For 13 films with (110) faces that contain platinum, the mean nearest-neighbour distance and maximum atomic spin moment below were calculated with PBEsol using VASP.

| crystal | crystal structure | film | mean nearest-neighbour distance (Å) | max. spin moment of an atom (μB) |
|---|---|---|---|---|
| VPtSi(110) | half-Heusler | 4.1 Å | 2.39 | 0.99 |
| FeNi4Pt(110) | – | 8 Å, Fe at the surface | 2.39 | 3.08 |
| Ti2Co3Pt(110) | – | 12 Å, Pt at the surface | 2.42 | 1.29 |
| MnCoNiPt(110) | Pmm2 | 4.3 Å | 2.43 | 3.65 |
| Co2CuPt(110) | Pmmm | 8.4 Å | 2.45 | 1.81 |
| AlCo2Pt(110) | Pmmm | 6.4 Å | 2.48 | 1.44 |
| FePt2Ru(110) | – | 8 Å, Ru at the surface | 2.59 | 2.75 |
| Fe2PdPt(110) | Pmmm | 6.5 Å | 2.59 | 3.01 |
| MnCoPt2(110) | – | 8 Å, Mn at the surface | 2.61 | 3.87 |
| FePt(110) | P4/mmm | 5.7 Å | 2.63 | 3.11 |
| MnFePt2(110) | – | 8 Å, Mn at the surface | 2.65 | 3.90 |
| MnFe2Pt3(110) | – | 11 Å, Mn at the surface | 2.65 | 3.87 |
| DyPtBi(110) | half-Heusler | 4.7 Å | 2.71 | 4.58 |

Ti2Co3Pt(110) and MnCoNiPt(110) are close in mean nearest-neighbour distance, at 2.42 Å and 2.43 Å, yet far apart in maximum atomic spin moment, at 1.29 μB and 3.65 μB. Where the mean nearest-neighbour distance is larger, the maximum atomic spin moment is mostly larger as well. AlCo2Pt(110) and FeNi4Pt(110) run against the tendency. AlCo2Pt(110) has the larger mean nearest-neighbour distance, 2.48 Å against 2.39 Å, yet the smaller maximum atomic spin moment, 1.44 μB against 3.08 μB.